# Calculated change in volume per atom and distance to the site's neighbours of point defects in crystals that contain germanium

The following table gives 10 point defects in crystals that contain germanium together with their change in volume per atom and distance to the site's neighbours, as obtained from PBE calculations run in the unnamed code.

```
crystal     crystal structure                      defect  change in volume (%)  mean distance to neighbours (Å)
K2GeAs2                  Ibam  Se-doped, cell of 30 atoms                  0.25                             2.71
Ge4Sn                    C2/m                     6.25% P                  0.00                             2.52
Si2Ge13Sn                P3m1  In-doped, cell of 48 atoms                  0.76                             2.69
SiGe3Sn2                 P3m1  Bi-doped, cell of 36 atoms                  0.92                             2.82
GeSnSb2Te5                 Cm  As-doped, cell of 36 atoms                 -1.00                             2.85
Zr4Co7Ge6               Im-3m  Ti-doped, cell of 34 atoms                 -1.01                             2.76
Si4GeSn                  P3m1   P-doped, cell of 24 atoms                 -0.32                             2.42
Ge                    diamond                     6.25% P                  0.29                             2.49
HfGe2Sn                   R3m                    7.14% As                 -0.25                             2.68
SiGe4Sn3                 P3m1                      25% Sb                  7.99                             2.76
```

At one end of the range is As-doped GeSnSb2Te5, whose distance to the site's neighbours is largest in the table at 2.85 Å, and at the other end is P-doped Si4GeSn, whose distance to the site's neighbours is smallest, at 2.42 Å. The change in volume per atom and the distance to the site's neighbours seem to vary independently in this set of crystals, with no clear pattern linking them.